**Niobium-doped crystals that contain germanium: change in volume per atom, gap between filled and empty levels, distance to the site's neighbours and maximum atomic spin moment**

We used the unnamed code with PBEsol to calculate the change in volume per atom, gap between filled and empty levels, distance to the site's neighbours and maximum atomic spin moment of 7 niobium-doped crystals that contain germanium. The table shows the values.

```
crystal     crystal structure                      defect  change in volume (%)  gap between filled and empty levels (eV)  mean distance to neighbours (Å)  max. spin moment of an atom (μB)
Ge3N4                    P31c  Nb-doped, cell of 28 atoms                  2.92                                     0.000                           1.9624                             0.389
GeO2                   rutile  Nb-doped, cell of 24 atoms                  3.73                                     0.000                           1.9990                             0.461
ZrHfSiGeO8                I-4  Nb-doped, cell of 48 atoms                 -0.54                                     0.821                           2.1701                             0.495
CdGeP2                  I-42d  Nb-doped, cell of 32 atoms                  0.82                                     0.000                           2.3895                             0.462
ZnGeAs2                 I-42d  Nb-doped, cell of 40 atoms                  0.56                                     0.162                           2.4825                             0.541
SiGe              zinc blende  Nb-doped, cell of 54 atoms                  0.84                                     0.000                           2.5128                             0.600
GeTe                      R3m  Nb-doped, cell of 54 atoms                 -0.75                                     0.139                           2.8751                             1.719
```

The maximum atomic spin moment tends to be larger in crystals whose distance to the site's neighbours is larger. For Nb-doped CdGeP2 and Nb-doped ZrHfSiGeO8 the order is not as expected. Nb-doped CdGeP2 has a larger distance to the site's neighbours (2.3895 Å against 2.1701 Å) and a smaller maximum atomic spin moment (0.462 μB against 0.495 μB). Of all entries, Nb-doped GeTe has the largest distance to the site's neighbours (2.8751 Å). Nb-doped Ge3N4 has the smallest (1.9624 Å).